This table covers 10 crystals of space group Pmm2 that contain oxygen. The columns give band gaps, calculated with PBEsol in VASP. Before these calculations, the structures had been relaxed with PBE. The mean atomic mass comes from the formula, not from the calculations.

```
crystal       band gap (eV)  mean atomic mass (u)
Zr3NbO8                 0.0                 41.21
AlGaCo2Ag2O6            0.0                 43.86
WMoO6                   0.2                 46.97
Zr3HfO8                 4.1                 48.35
SrTi2PbO6               2.2                 48.65
ZrHf2GeO8               1.0                 54.07
ZrHf2MoO8               0.3                 56.01
Cd2CuSnO4               0.0                 58.88
ZrTi2Pb3O9              2.2                 63.50
BaSrSnPbO6              0.0                 64.69
```

The band gap and the mean atomic mass show no clear relation in this table.